# Formation energy and volume per atom: results for crystals that contain cobalt

This table covers 17 crystals that contain cobalt. Listed are formation energy and volume per atom, calculated at the PBEsol level with Quantum ESPRESSO. Mean atomic mass comes directly from the chemical formula, not from the calculations.

| crystal | structure | formation energy (eV/atom) | volume per atom (Å³) | mean atomic mass (u) |
|---|---|---|---|---|
| LiCoO2 | P6_3mc | -1.5636 | 7.986 | 24 |
| Na2AlCoO4 | C2/m | -1.9851 | 9.415 | 24 |
| CoNi3Si8 | Pm-3m | -0.5026 | 12.794 | 38 |
| Co3NiSi8 | Pmmm | -0.5591 | 12.551 | 38 |
| MnAlCoSi | F-43m | -0.4884 | 10.868 | 42 |
| CoNiS3 | R-3 | -0.4631 | 13.861 | 43 |
| AlCo | P2_13 | -0.4131 | 11.697 | 43 |
| Al3CoNiRu | P4mm | -0.6312 | 12.114 | 50 |
| LaAl4Co | Pmma | -0.5164 | 17.702 | 51 |
| NbAl2Co | I-4m2 | -0.2146 | 14.121 | 51 |
| Fe3Co2 | Fmmm | 0.0270 | 10.975 | 57 |
| FeCo7 | P-6m2 | 0.0222 | 10.467 | 59 |
| FeCoPd | Imm2 | 0.0536 | 12.336 | 74 |
| Co2Pd | I4/mcm | 0.4788 | 13.178 | 75 |
| TaAlCoAg | F-43m | 0.0015 | 14.577 | 94 |
| TaCoAgRu | Pmmm | 0.0623 | 14.079 | 112 |
| CoIrRuW | Pmmm | -0.1484 | 13.194 | 134 |

Mean atomic mass and formation energy tend to rise together: where mean atomic mass is higher, formation energy is usually higher. CoIrRuW and FeCoPd run against this tendency. CoIrRuW has the higher mean atomic mass, 134 u against 74 u, yet its formation energy is lower: -0.1484 eV/atom against 0.0536 eV/atom. Values of formation energy range from -1.9851 eV/atom for Na2AlCoO4 to 0.4788 eV/atom for Co2Pd. Mean formation energy is 0.0343 eV/atom for the 3 crystals that contain iron and -0.4959 eV/atom for the rest.